Listed here are the band gaps of 14 crystals that contain silicon, as obtained from HSE03 calculations run in VASP. The crystal structures had been relaxed with PBE before these calculations. Mind that the mean atomic mass is not calculated here. It is fixed by the chemical formula.

| crystal | structure | mean atomic mass (u) | band gap (eV) |
|---|---|---|---|
| Li2SiO3 | Cmc2_1 | 15.0 | 6.7 |
| Si2N2O | Cmc2_1 | 20.0 | 6.2 |
| ZrSi3O8 | Fmm2 | 25.3 | 6.1 |
| Si3SnO8 | C2 | 27.6 | 5.0 |
| Zr2TiSiO8 | I-4m2 | 32.2 | 4.9 |
| SiGeO4 | P2/c | 27.5 | 4.5 |
| CdSiGeSnO7 | P1 | 40.3 | 3.6 |
| HfSiGeSnO8 | P-1 | 43.8 | 3.4 |
| TiSi3O8 | Immm | 21.7 | 3.3 |
| ZrSiO4 | Cmmm | 30.6 | 2.7 |
| HfTiSi2O8 | Cmmm | 34.2 | 2.6 |
| Ag4SiCO6 | C2 | 47.3 | 1.9 |
| Si3Sn2C5 | P3m1 | 38.2 | 1.3 |
| Si5Ge7 | P3m1 | 54.1 | 1.0 |

There is a tendency for the mean atomic mass to be lower when the band gap is larger. The tendency does not hold for Zr2TiSiO8 and TiSi3O8. With 4.9 eV against 3.3 eV, Zr2TiSiO8 has the larger band gap, but with 32.2 u against 21.7 u, its mean atomic mass is higher.